# Crystals of four elements compared by bulk modulus and elastic constant C13

Calculations with SevenNet-0, run in SevenNet, supplied the bulk modulus and elastic constant C13 of the 12 crystals of four elements collected in the table below.

| crystal | structure | bulk modulus (GPa) | C13 (GPa) |
|---|---|---|---|
| Ta4NbVN6 | P-6 | 287 | 229 |
| GaMo4P2C | P-3m1 | 239 | 208 |
| TaV2Co6Ni3 | R-3m | 222 | 147 |
| MnCo9PtRu | P3m1 | 208 | 152 |
| Sc2AlInO6 | P-6m2 | 170 | 113 |
| ZrNbPb2O6 | P4/mmm | 160 | 96 |
| Mg2ZrTiO6 | R3 | 148 | 93 |
| LaFe2BiO6 | R3 | 99 | 51 |
| AlGa2AsP2 | P3m1 | 74 | 49 |
| KLiNb2Se4 | P-3m1 | 64 | 28 |
| Li3LaAsP | P3m1 | 58 | 32 |
| SrAgSCl | P4/nmm | 39 | 33 |

The elastic constant C13 spans a range from 28 GPa for KLiNb2Se4 up to 229 GPa for Ta4NbVN6. Broadly speaking, a higher bulk modulus goes hand in hand with a higher elastic constant C13 in this table. The trend does not always hold. KLiNb2Se4 has a higher bulk modulus than SrAgSCl (64 GPa against 39 GPa), yet its elastic constant C13 is lower: 28 GPa compared with 33 GPa.